# Computed mean nearest-neighbour distance and density across crystals that contain silicon

For 10 crystals that contain silicon, the mean nearest-neighbour distance and density were calculated with PET-OMat-S, using UPET 0.3.1, and the results are collected in the table. The mean atomic mass in the table is not a calculated result but follows directly from the formula.

```
crystal           mean nearest-neighbour distance (Å)  density (g/cm³)  mean atomic mass (u)
TaWSi3Ge (P4mm)                                  2.66              9.9                  86.9
NbW2MoSi8 (Cmmm)                                 2.63              7.8                  65.1
WMoSi4 (Pmmn)                                    2.61              8.0                  65.4
Ru6SiGe (R-3m)                                   2.49             10.5                  88.4
PdPtSi (P-43m)                                   2.48             11.6                 109.9
SiGe (Pbcm)                                      2.40              3.8                  50.4
CoNiPdWSi8 (R3m)                                 2.37              6.0                  52.7
RuSiS4 (Cmmm)                                    2.31              4.1                  42.9
Ag3SiP7 (P2_1/m)                                 2.29              4.5                  51.7
HfV2SiO8 (I-4)                                   1.80              6.1                  36.4
```

In most pairs of crystals, the one with the higher mean atomic mass also has the larger mean nearest-neighbour distance. PdPtSi and NbW2MoSi8 go against this tendency: PdPtSi has the higher mean atomic mass (109.9 u against 65.1 u), yet its mean nearest-neighbour distance is smaller, 2.48 Å against 2.63 Å. The largest mean nearest-neighbour distance in this set belongs to TaWSi3Ge (2.66 Å) and the smallest to HfV2SiO8 (1.80 Å).